This table gives the formation energy, maximum zone-centre phonon frequency without LO shift and mean nearest-neighbour distance of 9 crystals that contain vanadium, as obtained from PBE calculations carried out in GPAW 26.7.0.

```
crystal	formation energy (eV/atom)	max. phonon at Γ, no LO shift (cm⁻¹)	mean nearest-neighbour distance (Å)
TaV (Cmmm)	0.085	213.81	2.7107
NbV (Cmmm)	0.071	224.49	2.6776
V2Ni (antifluorite)	0.445	228.48	2.4218
NbV (CsCl type)	0.049	237.73	2.7426
Ta2VMn (P2/m)	0.032	260.56	2.6302
VNi2 (I4/mmm)	-0.215	267.42	2.4774
VNiSi (half-Heusler)	-0.330	322.79	2.3767
CsRbVF6 (F-43m)	-2.917	560.12	2.1695
TiVC2 (P4/mmm)	-0.662	669.41	2.1162
```

In most cases, a higher formation energy goes together with a lower maximum zone-centre phonon frequency without LO shift. A comparison of V2Ni with TaV runs against this tendency: V2Ni has a higher formation energy (0.445 eV/atom against 0.085 eV/atom), and yet its maximum zone-centre phonon frequency without LO shift, 228.48 cm⁻¹, is higher than the 213.81 cm⁻¹ of TaV.